Films that contain sulfur: ionisation energy, electron affinity and band gap

This section treats 6 films that contain sulfur. The table gives their ionisation energy, electron affinity and band gap, each computed with r2SCAN in the unnamed plane-wave code. Before these calculations, we relax the crystal structures with LDA.

| crystal | crystal structure | film | ionisation energy (eV) | electron affinity (eV) | band gap (eV) |
|---|---|---|---|---|---|
| Cu2SnS3(010) | Cc | 11.3 Å | 4.89 | 4.65 | 0.24 |
| Y4Te4SeS(100) | Imm2 | 6.7 Å | 3.78 | 3.45 | 0.32 |
| MgSnTeS(11-20) | R3m | 10.1 Å | 4.56 | 3.74 | 0.81 |
| In2S3(11-20) | R-3 | 12.9 Å | 6.87 | 5.32 | 1.55 |
| Zr2SN2(11-20) | P6_3/mmc | 5.4 Å | 6.44 | 4.71 | 1.73 |
| Mg2CdHg2Te3S2(010) | Cm | 4.4 Å | 5.90 | 3.41 | 2.48 |

As a rule, though not without exception, the crystals with the larger electron affinity also show the higher ionisation energy. Compare MgSnTeS(11-20) with Mg2CdHg2Te3S2(010). The electron affinity of MgSnTeS(11-20) is larger (3.74 eV against 3.41 eV), while its ionisation energy is lower (4.56 eV against 5.90 eV). Cu2SnS3(010) and Zr2SN2(11-20) have nearly the same electron affinity, 4.65 eV and 4.71 eV, yet their ionisation energy differs clearly: 4.89 eV against 6.44 eV. For the electron affinity, In2S3(11-20) marks the upper end of the table at 5.32 eV, and Mg2CdHg2Te3S2(010) marks the lower end at 3.41 eV. A mean electron affinity of 3.53 eV characterizes the 3 crystals that contain tellurium, compared with 4.89 eV for the others.